Table of bulk moduli for crystals of two elements

For 14 crystals of two elements, bulk moduli were calculated with LDA using the unnamed code and are tabulated below. Unlike the other columns, the mean atomic mass is taken from the formula.

```
crystal     structure  bulk modulus (GPa)  mean atomic mass (u)
OsAl            Pm-3m                 263                   109
LaBi            Fm-3m                  56                   174
FeTi        CsCl type                 226                    52
NbPd             R-3m                 213                   100
LaF          P6_3/mmc                  81                    79
LaTe        rock salt                  66                   133
HgF            I4/mmm                  47                   110
SiSe2            Ibam                  13                    62
LaCu2       AlB2 type                  80                    89
NdN         rock salt                 156                    79
TiAs         P6_3/mmc                 138                    61
YGe3             Cmcm                  88                    77
YSi2        AlB2 type                  95                    48
Li2Te    antifluorite                  30                    47
```

The mean atomic mass does not follow the bulk modulus in any clear way here.